### On the formation energy and mean nearest-neighbour distance of crystals of space group I-42m

For 12 crystals of space group I-42m, the table gives the formation energy and mean nearest-neighbour distance. The values come from calculations with PBEsol, carried out in the unnamed code.

```
crystal      formation energy (eV/atom)  mean nearest-neighbour distance (Å)
ZnGa2GeN4                       −0.4411                                 1.91
La4Mn3FeSi4                     −0.5330                                 2.57
Al2CuAgS4                       −0.7759                                 2.30
Cu2HgSiS4                       −0.4490                                 2.23
ZnAu2SnTe4                      −0.1125                                 2.69
Cu2HgSiSe4                      −0.2791                                 2.38
CdAu2SnTe4                      −0.1139                                 2.73
LaScGa2O6                       −2.6267                                 2.02
Cu2HgSiTe4                      −0.0827                                 2.58
HfZnCu2Se4                      −0.5703                                 2.42
Au2HgSiSe4                      −0.1111                                 2.43
Ba6SiSnO10                      −2.6592                                 2.17
```

On the whole, the crystals with the higher formation energy are also those with the larger mean nearest-neighbour distance. Compare ZnGa2GeN4 with Al2CuAgS4. The formation energy is −0.4411 eV/atom for ZnGa2GeN4 and −0.7759 eV/atom for Al2CuAgS4. The mean nearest-neighbour distance, however, is 1.91 Å for ZnGa2GeN4 and 2.30 Å for Al2CuAgS4, so it is smaller for ZnGa2GeN4.

The formation energy is highest for Cu2HgSiTe4 (−0.0827 eV/atom). It is lowest for Ba6SiSnO10 (−2.6592 eV/atom). Averaged over the 3 crystals that contain tellurium, the formation energy is −0.1030 eV/atom. For the remaining crystals the mean is −0.9384 eV/atom.